**Crystals that contain chromium: transverse speed of sound, maximum zone-centre phonon frequency without LO shift, mean nearest-neighbour distance and Poisson's ratio**

This table holds calculated transverse speed of sound, maximum zone-centre phonon frequency without LO shift, mean nearest-neighbour distance and Poisson's ratio for 12 crystals that contain chromium. The method is PET-OMat-S, and the program is UPET 0.3.1.

<table>
<tr><th>crystal</th><th>structure</th><th>transverse speed of sound (km/s)</th><th>max. phonon at Γ, no LO shift (cm⁻¹)</th><th>mean nearest-neighbour distance (Å)</th><th>Poisson's ratio</th></tr>
<tr><td>Li2CrTe2</td><td>P-4m2</td><td>1.291</td><td>333.96</td><td>2.76</td><td>0.3628</td></tr>
<tr><td>CrFe3</td><td>R-3m</td><td>2.798</td><td>244.23</td><td>2.47</td><td>0.2269</td></tr>
<tr><td>CrNiGe</td><td>P6_3/mmc</td><td>2.950</td><td>293.36</td><td>2.46</td><td>0.2476</td></tr>
<tr><td>Cr2AsP</td><td>P-6m2</td><td>3.034</td><td>299.10</td><td>2.45</td><td>0.1504</td></tr>
<tr><td>Ta2CrC2</td><td>R-3m</td><td>3.222</td><td>639.34</td><td>2.13</td><td>0.2643</td></tr>
<tr><td>CrFe3</td><td>P-6m2</td><td>3.323</td><td>272.93</td><td>2.43</td><td>0.2774</td></tr>
<tr><td>CrCo2</td><td>I4/mmm</td><td>3.553</td><td>274.73</td><td>2.46</td><td>0.2310</td></tr>
<tr><td>Cr2WMoN2</td><td>P4mm</td><td>3.557</td><td>557.91</td><td>2.05</td><td>0.3093</td></tr>
<tr><td>La2CrFeO6</td><td>Fm-3m</td><td>3.648</td><td>633.62</td><td>2.13</td><td>-0.0513</td></tr>
<tr><td>Ta4CrC5</td><td>R-3m</td><td>3.666</td><td>647.62</td><td>2.19</td><td>0.2420</td></tr>
<tr><td>Ti3CrCN3</td><td>Cm</td><td>5.352</td><td>683.40</td><td>2.07</td><td>0.2461</td></tr>
<tr><td>VCr3B3C</td><td>Amm2</td><td>5.686</td><td>833.83</td><td>1.95</td><td>0.2225</td></tr>
</table>

Crystals with a higher maximum zone-centre phonon frequency without LO shift mostly have a smaller mean nearest-neighbour distance. Compare Li2CrTe2 and CrFe3 (P-6m2). The maximum zone-centre phonon frequency without LO shift of Li2CrTe2 is higher, 333.96 cm⁻¹ against 272.93 cm⁻¹, but its mean nearest-neighbour distance is larger: 2.76 Å against 2.43 Å. The same thing happens with Ta4CrC5 and Cr2WMoN2. The maximum zone-centre phonon frequency without LO shift of Ta4CrC5 is higher (647.62 cm⁻¹ against 557.91 cm⁻¹), but its mean nearest-neighbour distance, 2.19 Å, is larger than that of Cr2WMoN2, which is 2.05 Å. Split the table: 4 crystals contain carbon. Their mean maximum zone-centre phonon frequency without LO shift is 701.05 cm⁻¹, against 363.73 cm⁻¹ for the rest.